**Table of formation energy, minimum optical phonon frequency, density and bulk modulus for crystals of space group P4mm**

Each row of the table is one of 8 crystals of space group P4mm. The columns hold formation energy, minimum optical phonon frequency, density and bulk modulus. These were obtained from calculations with PET-MAD-S 1.6 in UPET.

```
crystal    formation energy (eV/atom)  min. optical phonon at Γ (cm⁻¹)  density (g/cm³)  bulk modulus (GPa)
LaYPt4Si4                     -1.1740                            60.71           10.512               136.7
NaSr2SiCl                     -0.8776                            46.64            2.057                17.8
NaSr2SiBr                     -0.8157                            46.46            2.370                14.9
NaSr2SiI                      -0.7203                            44.20            2.786                16.5
CsTi2PC                       -0.5579                            62.90            3.697                45.0
RbTi2PC                       -0.5535                            70.73            3.218                48.3
Sn3Sb5                         0.0396                            48.17            6.547                36.5
MgV3Cu3Pd                      0.0760                           112.94            7.261               126.4
```

As a rule, the minimum optical phonon frequency is higher in crystals whose bulk modulus is higher. The tendency does not hold for every pair. For LaYPt4Si4, the bulk modulus is higher than for RbTi2PC (136.7 GPa and 48.3 GPa), but the minimum optical phonon frequency is lower (60.71 cm⁻¹ and 70.73 cm⁻¹). Of all crystals in the table, LaYPt4Si4 has the highest bulk modulus, with 136.7 GPa. NaSr2SiBr has the lowest, with 14.9 GPa.